## The electron affinity, ionisation energy and minimum direct gap of single layers

Here are the electron affinity, ionisation energy and minimum direct gap I calculated for 11 single layers, using r2SCAN as implemented in the unnamed code. The geometries come from an earlier relaxation with PBE+D3(BJ), not from these calculations.

```
crystal  electron affinity (eV)  ionisation energy (eV)  minimum direct gap (eV)
WMoTe4                     3.62                   4.871                      1.3
TiSnS4                     6.37                   6.659                      1.0
PtSe2                      4.38                   5.955                      1.8
SnO                        2.31                   5.719                      3.7
ZrSe3                      4.99                   5.537                      0.9
GeSeS                      5.83                   5.952                      0.4
WMoS4                      4.11                   6.019                      1.9
V2O5                       7.30                   9.208                      2.1
HfSe2                      5.47                   6.676                      1.6
Hf2Se3S                    5.05                   5.934                      1.0
SnS2                       5.19                   7.085                      2.2
```

The ionisation energy and the electron affinity broadly go together here, so that a higher ionisation energy usually comes with a larger electron affinity. An example that does not follow the pattern is WMoS4, whose ionisation energy of 6.019 eV exceeds the 5.934 eV of Hf2Se3S, while the electron affinity of WMoS4 (4.11 eV) is smaller than that of Hf2Se3S (5.05 eV). No crystal in the table has an ionisation energy above that of V2O5, which is 9.208 eV, or below that of WMoTe4, which is 4.871 eV.